### Computed values for films that contain arsenic: ionisation energy, minimum direct gap and surface energy

The ionisation energy, minimum direct gap and surface energy of 13 films that contain arsenic are shown below. They were computed with VASP at the LDA level.

\begin{tabular}{lrrrrr}
\hline
crystal & crystal structure & film & ionisation energy (eV) & minimum direct gap (eV) & surface energy (J/m²) \\
\hline
AlB3As2P2(11-20) & R3m & 3.4 Å & 5.763 & 1.47 & 0.986 \\
AlGa4As5(010) & Cm & 8.0 Å & 5.227 & 1.17 & 0.813 \\
PdAs2(001) & Pa-3 & 6.0 Å & 5.131 & 0.29 & 1.013 \\
GaAs(110) & Pa-3 & 12.2 Å & 4.788 & 0.18 & 0.845 \\
Hg2AsI(11-20) & R3m & 4.4 Å & 5.807 & 2.00 & 0.160 \\
GaInAsP(11-20) & R3m & 4.0 Å & 5.530 & 1.82 & 0.569 \\
Al2Ga3As2P3(11-20) & R3m & 7.8 Å & 5.514 & 1.44 & 0.923 \\
AlGaSbAs(11-20) & P3m1 & 4.1 Å & 5.551 & 1.54 & 0.598 \\
Ga3AlAs4(010) & Cm & 7.9 Å & 5.468 & 1.61 & 0.732 \\
In3As2N(11-20) & P3m1 & 6.0 Å & 5.080 & 0.59 & 0.558 \\
GaIn2As3(100) & I-4m2 & 8.3 Å & 5.039 & 0.79 & 0.662 \\
CaBe2As2(11-20) & P-3m1 & 9.5 Å & 4.181 & 1.32 & 0.877 \\
GaAlAs2(11-20) & R3m & 6.0 Å & 5.372 & 0.37 & 0.899 \\
\hline
\end{tabular}

Most crystals with a higher ionisation energy also show a larger minimum direct gap. PdAs2(001) goes against this tendency when set beside CaBe2As2(11-20). Its ionisation energy is higher (5.131 eV against 4.181 eV). Its minimum direct gap is smaller (0.29 eV against 1.32 eV). The comparison of AlB3As2P2(11-20) with GaInAsP(11-20) also runs against the tendency. The ionisation energy of AlB3As2P2(11-20) is 5.763 eV, and that of GaInAsP(11-20) is 5.530 eV. The minimum direct gap of AlB3As2P2(11-20), however, is smaller, at 1.47 eV compared with 1.82 eV. The smallest minimum direct gap is found for GaAs(110), with 0.18 eV. The largest is found for Hg2AsI(11-20), with 2.00 eV. Averaged over the 3 crystals that contain phosphorus, the minimum direct gap is 1.58 eV. Averaged over the others, it is 0.99 eV.